Crystals that contain mercury: mean nearest-neighbour distance and density

Calculated with PW91 in SIESTA 5.4.2: mean nearest-neighbour distance and density for 12 crystals that contain mercury.

| crystal | mean nearest-neighbour distance (Å) | density (g/cm³) |
|---|---|---|
| HgAl2Se4 (I-4) | 2.48 | 5.02 |
| Li3Hg (Fm-3m) | 2.79 | 5.52 |
| BaHg2P2 (I4/mmm) | 2.72 | 8.20 |
| Hg2AsCl (R3m) | 2.62 | 7.25 |
| Zn2Cd3Hg2Te7 (R3m) | 2.77 | 6.21 |
| Cd4HgSe5 (R3m) | 2.69 | 5.79 |
| CuAgHg (Imma) | 2.68 | 11.89 |
| CdHgSeS (R3m) | 2.58 | 6.37 |
| SrHgPBr (Pmm2) | 2.80 | 5.39 |
| Hg6SeS5 (P3m1) | 2.58 | 7.47 |
| ZnHgTeSe (R3m) | 2.57 | 6.68 |
| Be2HgSeS2 (Imm2) | 2.21 | 5.34 |

SrHgPBr has the largest mean nearest-neighbour distance at 2.80 Å. Be2HgSeS2 has the smallest mean nearest-neighbour distance at 2.21 Å. Here density says little about mean nearest-neighbour distance. Similar density, different mean nearest-neighbour distance: SrHgPBr at 5.39 g/cm³ and 2.80 Å, Be2HgSeS2 at 5.34 g/cm³ and 2.21 Å.